**Calculated refractive index and band gap for crystals of space group Imm2**

This entry collects refractive index and band gap of 9 crystals of space group Imm2. We calculated everything with r2SCAN, using the unnamed plane-wave code.

```
crystal     long-wavelength refractive index  band gap (eV)
Y2Sc2In3N7                             2.913          1.611
Al2InAsP2                              2.900          1.689
BeCd2Te3                               2.721          1.713
K2TaNbO6                               2.221          2.505
LuYIn2O6                               2.047          2.662
ScGa2N3                                2.425          2.850
NaLi2C3                                1.666          3.740
LuYGa2O6                               2.054          4.580
LuYAl2O6                               1.979          5.133
```

The refractive index runs from 1.666 for NaLi2C3 up to 2.913 for Y2Sc2In3N7. In most cases the crystal with the larger band gap has the lower refractive index. Not every pair follows it. For ScGa2N3 the band gap is 2.850 eV and for K2TaNbO6 it is 2.505 eV, but the refractive index of ScGa2N3 (2.425) is higher than that of K2TaNbO6 (2.221). Swapping one element for the next one down its group doesn't change the refractive index consistently: LuYAl2O6 1.979, LuYGa2O6 2.054, LuYIn2O6 2.047.

Calculations of this kind don't show whether all of these crystals can be made, and some exist only on paper.